**Volume per atom and formation energy of crystals of three elements**

Calculations with PET-MAD-S 1.6 in UPET provide the volume per atom and formation energy of the 9 crystals of three elements compiled below.

```
crystal,volume per atom (Å³),formation energy (eV/atom)
Ge2Sn3C3 (Cmm2),18.50,0.7491
PtIrGe2 (Pmn2_1),16.05,-0.4225
CdHgS2 (Pmn2_1),25.77,-0.5277
ThRu3Si2 (P6/mmm),16.25,-0.7642
Na5LiSe6 (P-62m),25.04,-0.9777
Ti3AlN (Pm-3m),13.97,-1.0726
Na4Br3F (Pm-3m),23.64,-2.0327
Cs2NbF6 (P-3m1),18.97,-3.2468
LaYF6 (P2/m),16.15,-4.4221
```

The formation energy ranges from −4.4221 eV/atom for LaYF6 to 0.7491 eV/atom for Ge2Sn3C3. In this set, volume per atom and formation energy do not appear to be related in any clear way. Although the volume per atom of ThRu3Si2 (16.25 Å³) is close to that of LaYF6 (16.15 Å³), the formation energy is −0.7642 eV/atom for ThRu3Si2 and −4.4221 eV/atom for LaYF6.